The table below lists the minimum direct gap and ionisation energy of 8 sheets that contain iodine, all calculated with r2SCAN+rVV10 in VASP 6.6.1. Before these calculations, each structure was relaxed with another method, r2SCAN+D3(BJ).

```
crystal	form	minimum direct gap (eV)	ionisation energy (eV)
ThTe2I2	2 layers	1.4	5.66
InTeI	single layer	1.9	6.08
ZrIN	2 layers	1.7	6.15
SbAsI6	single layer	2.3	6.23
SnPbI6	2 layers	1.1	6.40
PbI2	4 layers	2.7	6.49
MgZnI4	2 layers	2.7	6.54
LaIO	single layer	3.9	6.89
```

- The ionisation energy ranges from 5.66 eV for ThTe2I2 up to 6.89 eV for LaIO.
- As a rule of thumb, the minimum direct gap follows the ionisation energy here. A crystal whose ionisation energy is higher mostly has a minimum direct gap that is larger.
- The tendency does not hold everywhere. Compared with InTeI, SnPbI6 has a higher ionisation energy (6.40 eV against 6.08 eV) but a smaller minimum direct gap (1.1 eV against 1.9 eV).